The table below lists the outward shift of the neighbours and gap between filled and empty levels of 10 sulfur vacancies in crystals that contain sulfur, all calculated with PBE in Quantum ESPRESSO 7.5.

| crystal | crystal structure | defect | mean outward shift of neighbours (Å) | gap between filled and empty levels (eV) |
|---|---|---|---|---|
| NaCrSeS | R3m | S vacancy, cell of 27 atoms | 0.164 | 0.000 |
| Hf2P2S | P-3m1 | S vacancy, cell of 29 atoms | 0.173 | 0.000 |
| Co3Sn2S2 | R-3m | S vacancy, cell of 27 atoms | -0.027 | 0.000 |
| ZrSO | P4/nmm | S vacancy, cell of 23 atoms | -0.033 | 0.000 |
| ZrHf2S6 | – | S vacancy (next to 2 Hf and 1 Zr), sheet, cell of 26 atoms | 0.334 | 0.000 |
| ScAlCS | Pmm2 | S vacancy, cell of 31 atoms | -0.023 | 0.048 |
| MoSeS | – | S vacancy, sheet, cell of 35 atoms | -0.002 | 0.947 |
| ZnCdSeS | Pmm2 | S vacancy, cell of 31 atoms | -0.074 | 1.410 |
| MgCdS2 | R-3m | S vacancy, cell of 27 atoms | -0.193 | 1.427 |
| Na2SO4 | Fddd | S vacancy, cell of 27 atoms | -0.202 | 1.904 |

- The outward shift of the neighbours ranges from -0.202 Å for the S vacancy in Na2SO4 up to 0.334 Å for the S vacancy in ZrHf2S6.
- Going up in gap between filled and empty levels, the outward shift of the neighbours mostly goes down: a larger gap between filled and empty levels tends to come with a smaller outward shift of the neighbours.
- One exception is the S vacancy in MoSeS compared with the S vacancy in ZrSO: the gap between filled and empty levels of the S vacancy in MoSeS is larger (0.947 eV against 0.000 eV), but its outward shift of the neighbours is larger, at -0.002 Å against -0.033 Å.